### The minimum direct gaps of crystals that contain barium compared

Here we look at 11 crystals that contain barium. Their minimum direct gaps, given in the table, come from calculations with HSE06@PBE carried out in GPAW 26.7.0. Before these calculations, the structures were relaxed with r2SCAN, a different method. The mean atomic mass in the table is not a result of the calculations but follows directly from the formula.

```
crystal,structure,minimum direct gap (eV),mean atomic mass (u)
BaSe3,P-42_1m,1.921,93.6
BaHfSO2,P4/mmm,3.761,76.0
BaTaNO2,P4/mmm,1.669,72.9
BaHf2SnO6,Pmm2,4.232,70.9
Ba2YTaO6,P4/mmm,2.599,64.1
Ba3CaTa2O9,P6_3/mmc,5.433,63.9
BaCaHf2O6,Pmm2,5.731,63.0
BaC2,I4/mmm,3.388,53.8
Ba3GaPO7,P6_3mc,4.892,52.1
BaAl2SnO6,I-42m,2.353,40.6
BaCa3Nb2Al2O12,I4mm,2.977,34.5
```

The minimum direct gap is largest for BaCaHf2O6, at 5.731 eV, and smallest for BaTaNO2, at 1.669 eV. No clear connection between the mean atomic mass and the minimum direct gap can be read from these values. If we split the table, the 3 crystals that contain calcium come to a mean minimum direct gap of 4.714 eV, and the remaining ones to 3.102 eV. Although the mean atomic mass of Ba2YTaO6 (64.1 u) is close to that of BaCaHf2O6 (63.0 u), the two crystals differ clearly in minimum direct gap, with 2.599 eV and 5.731 eV.